# Crystals that contain niobium: calculated formation energy, mean nearest-neighbour distance and density of states near the Fermi level

Calculations were carried out with VASP 6.6.1 at the PBE level for 15 crystals that contain niobium. The formation energy, mean nearest-neighbour distance and density of states near the Fermi level obtained are listed below.

```json
[
  {"crystal": "ScNbTe3 (R-3)", "formation energy (eV/atom)": -0.735, "mean nearest-neighbour distance (Å)": 2.860, "DOS within 0.2 eV of the Fermi level (states/eV per atom)": 0.651},
  {"crystal": "NbW3 (P2/m)", "formation energy (eV/atom)": -0.062, "mean nearest-neighbour distance (Å)": 2.772, "DOS within 0.2 eV of the Fermi level (states/eV per atom)": 0.379},
  {"crystal": "Nb2Ru3 (R-3m)", "formation energy (eV/atom)": 0.103, "mean nearest-neighbour distance (Å)": 2.751, "DOS within 0.2 eV of the Fermi level (states/eV per atom)": 1.147},
  {"crystal": "NbAlAgRu (I-4m2)", "formation energy (eV/atom)": 0.004, "mean nearest-neighbour distance (Å)": 2.710, "DOS within 0.2 eV of the Fermi level (states/eV per atom)": 1.026},
  {"crystal": "Nb2CoNi (Pmmm)", "formation energy (eV/atom)": -0.114, "mean nearest-neighbour distance (Å)": 2.690, "DOS within 0.2 eV of the Fermi level (states/eV per atom)": 1.074},
  {"crystal": "YNbZnNi (Pm)", "formation energy (eV/atom)": -0.048, "mean nearest-neighbour distance (Å)": 2.606, "DOS within 0.2 eV of the Fermi level (states/eV per atom)": 1.029},
  {"crystal": "NbNi3 (I4/mmm)", "formation energy (eV/atom)": -0.309, "mean nearest-neighbour distance (Å)": 2.571, "DOS within 0.2 eV of the Fermi level (states/eV per atom)": 0.437},
  {"crystal": "Ti2Ta2NbSi5 (R3m)", "formation energy (eV/atom)": -0.247, "mean nearest-neighbour distance (Å)": 2.556, "DOS within 0.2 eV of the Fermi level (states/eV per atom)": 0.583},
  {"crystal": "Ba2HfNbO6 (P4/mmm)", "formation energy (eV/atom)": -3.095, "mean nearest-neighbour distance (Å)": 2.245, "DOS within 0.2 eV of the Fermi level (states/eV per atom)": 0.252},
  {"crystal": "ZrNbN2 (I4_1/amd)", "formation energy (eV/atom)": -1.373, "mean nearest-neighbour distance (Å)": 2.241, "DOS within 0.2 eV of the Fermi level (states/eV per atom)": 0.452},
  {"crystal": "Nb4WC2N3 (P-6m2)", "formation energy (eV/atom)": -0.806, "mean nearest-neighbour distance (Å)": 2.224, "DOS within 0.2 eV of the Fermi level (states/eV per atom)": 0.357},
  {"crystal": "HfNb3C2N2 (P-6m2)", "formation energy (eV/atom)": -0.999, "mean nearest-neighbour distance (Å)": 2.224, "DOS within 0.2 eV of the Fermi level (states/eV per atom)": 0.343},
  {"crystal": "ZrNb2WN4 (Cm)", "formation energy (eV/atom)": -0.906, "mean nearest-neighbour distance (Å)": 2.215, "DOS within 0.2 eV of the Fermi level (states/eV per atom)": 0.280},
  {"crystal": "HfNb3Mo2C3 (P3m1)", "formation energy (eV/atom)": -0.453, "mean nearest-neighbour distance (Å)": 2.174, "DOS within 0.2 eV of the Fermi level (states/eV per atom)": 0.507},
  {"crystal": "BaSc2NbO6 (R32)", "formation energy (eV/atom)": -2.859, "mean nearest-neighbour distance (Å)": 2.030, "DOS within 0.2 eV of the Fermi level (states/eV per atom)": 0.499}
]
```

Among the crystals listed, the formation energy is highest for Nb2Ru3, at 0.103 eV/atom, and lowest for Ba2HfNbO6, at -3.095 eV/atom. A tendency is observed for the formation energy to be higher where the density of states near the Fermi level is higher. Not every pair fits. For ScNbTe3 the density of states near the Fermi level is 0.651 states/eV per atom and the formation energy is -0.735 eV/atom. For NbW3 they are 0.379 states/eV per atom and -0.062 eV/atom. The formation energy of ScNbTe3 is lower, although its density of states near the Fermi level is higher. For the 3 entries that contain hafnium, the formation energy averages -1.516 eV/atom. The remaining entries average -0.613 eV/atom.